For 16 crystals of space group C2/m, the minimum optical phonon frequency, density and shear modulus were calculated with PET-OMat-S, using UPET. The results are collected in the following table.

```
crystal     min. optical phonon at Γ (cm⁻¹)  density (g/cm³)  shear modulus (GPa)
Zr5HfN6                                 109            8.247                129.6
Mg4ZnPd                                  50            3.994                 25.2
Al8PtRh2Ru                               55            5.772                 64.0
Sc5Al3N8                                172            4.159                139.9
Fe7Ni                                    90            8.126                 74.9
Hf2TiNbO8                                37            7.138                 91.4
Zr4Hf3N7                                 92            9.926                131.7
ZnGa4Ni                                  53            6.536                 24.2
HfNbAl6                                 127            5.408                 84.2
CsYCd8                                   23            5.482                  8.3
Li2AlGaO4                               206            4.157                 79.7
TiAl6Mo                                 166            4.116                 88.7
Ba3MoO6                                  65            5.731                 19.3
Al6Sn                                    33            3.579                 13.4
HfTa2C3                                  98           13.755                190.1
FeNiB8                                  133            4.423                123.6
```

The highest shear modulus in the table was that of HfTa2C3, 190.1 GPa, and the lowest was that of CsYCd8, 8.3 GPa. Crystals with a higher minimum optical phonon frequency tended to have a higher shear modulus as well. One exception was Li2AlGaO4: its minimum optical phonon frequency was higher than that of Zr4Hf3N7 (206 cm⁻¹ against 92 cm⁻¹), yet its shear modulus, 79.7 GPa, was lower than the 131.7 GPa of Zr4Hf3N7. The 3 crystals that contain nitrogen had a mean shear modulus of 133.7 GPa, the others one of 68.2 GPa.